### Poisson's ratio, longitudinal speed of sound, transverse speed of sound and maximum zone-centre phonon frequency without LO shift of crystals that contain cadmium

For 13 crystals that contain cadmium I computed the Poisson's ratio, longitudinal speed of sound, transverse speed of sound and maximum zone-centre phonon frequency without LO shift using PET-OMat-S as implemented in UPET 0.3.1. The values are collected below.

```
crystal              Poisson's ratio  longitudinal speed of sound (km/s)  transverse speed of sound (km/s)  max. phonon at Γ, no LO shift (cm⁻¹)
RbCd6Au4 (P-6m2)              0.3808                                 2.6                             1.162                                121.26
CdIr3N (Pm-3m)                0.3731                                 4.4                             1.987                                211.77
Zn3CdHgTe5 (Cm)               0.2975                                 3.3                             1.746                                171.44
ZnCd3PbTe4Se (C222)           0.3976                                 2.8                             1.160                                160.99
Cr4CdCoO8 (F-43m)             0.3087                                 6.9                             3.655                                687.40
ZnCd2CuO4 (P3m1)              0.4081                                 4.6                             1.809                                520.65
MnCdS2 (Cm)                   0.3718                                 4.4                             1.986                                289.41
MgCdSn2P4 (I-4)               0.2765                                 4.9                             2.698                                348.74
Mg3Zn3Cd2Se8 (Cmm2)           0.3227                                 4.1                             2.096                                308.58
CdAu5 (F-43m)                 0.4242                                 2.9                             1.066                                216.38
CdHgS2 (P-4m2)                0.3490                                 3.5                             1.704                                263.34
MnZnCd2O4 (P3m1)              0.3861                                 4.9                             2.101                                515.51
Al9CdFeMo (P-6m2)             0.3663                                 4.4                             2.023                                391.17
```

Crystals with a higher maximum zone-centre phonon frequency without LO shift mostly have a higher longitudinal speed of sound as well, though not without exceptions. Mg3Zn3Cd2Se8 does not fit this: its maximum zone-centre phonon frequency without LO shift is higher than that of CdIr3N (308.58 cm⁻¹ against 211.77 cm⁻¹), yet its longitudinal speed of sound is lower (4.1 km/s against 4.4 km/s). Of all entries, Cr4CdCoO8 comes out with the highest maximum zone-centre phonon frequency without LO shift (687.40 cm⁻¹), while RbCd6Au4 has the lowest (121.26 cm⁻¹).